### Computed values for crystals that contain gallium: formation energy and mean nearest-neighbour distance

The table lists the formation energy and mean nearest-neighbour distance of 10 crystals that contain gallium. The values were calculated with PBEsol in VASP. The column for mean atomic mass is taken from the formula of each crystal. It is not a calculated result.

```json
[
  {"crystal": "GaInBi2", "structure": "P3m1", "mean atomic mass (u)": 150.63, "formation energy (eV/atom)": 0.0864, "mean nearest-neighbour distance (Å)": 2.7887},
  {"crystal": "Ga2NiPt4Re", "structure": "R-3m", "mean atomic mass (u)": 145.58, "formation energy (eV/atom)": -0.0892, "mean nearest-neighbour distance (Å)": 2.5587},
  {"crystal": "GaSn4", "structure": "Ccce", "mean atomic mass (u)": 108.91, "formation energy (eV/atom)": 0.0334, "mean nearest-neighbour distance (Å)": 2.8850},
  {"crystal": "AlGa3BiSb3", "structure": "Pmm2", "mean atomic mass (u)": 101.30, "formation energy (eV/atom)": -0.0589, "mean nearest-neighbour distance (Å)": 2.6634},
  {"crystal": "GaIn3Sb2As2", "structure": "Fmm2", "mean atomic mass (u)": 100.94, "formation energy (eV/atom)": -0.1281, "mean nearest-neighbour distance (Å)": 2.5973},
  {"crystal": "Ga3In5", "structure": "C2/m", "mean atomic mass (u)": 97.91, "formation energy (eV/atom)": 0.0497, "mean nearest-neighbour distance (Å)": 3.1203},
  {"crystal": "Nb12Al2GaSn", "structure": "Fm-3", "mean atomic mass (u)": 84.83, "formation energy (eV/atom)": -0.2022, "mean nearest-neighbour distance (Å)": 2.6228},
  {"crystal": "Ga4AsP3", "structure": "I-42m", "mean atomic mass (u)": 55.84, "formation energy (eV/atom)": -0.3796, "mean nearest-neighbour distance (Å)": 2.3648},
  {"crystal": "AlGaFe2Co4", "structure": "P4/mmm", "mean atomic mass (u)": 55.52, "formation energy (eV/atom)": -0.3002, "mean nearest-neighbour distance (Å)": 2.4363},
  {"crystal": "VGaO4", "structure": "C2/m", "mean atomic mass (u)": 30.78, "formation energy (eV/atom)": -2.1941, "mean nearest-neighbour distance (Å)": 1.7790}
]
```

The mean nearest-neighbour distance and the formation energy tend to rise together. A larger mean nearest-neighbour distance usually goes with a higher formation energy. Compare Nb12Al2GaSn and Ga2NiPt4Re. The mean nearest-neighbour distance is 2.6228 Å for Nb12Al2GaSn and 2.5587 Å for Ga2NiPt4Re. The formation energy is -0.2022 eV/atom for Nb12Al2GaSn and -0.0892 eV/atom for Ga2NiPt4Re. So Nb12Al2GaSn has the larger mean nearest-neighbour distance but the lower formation energy. The mean nearest-neighbour distance ranges from 1.7790 Å for VGaO4 to 3.1203 Å for Ga3In5.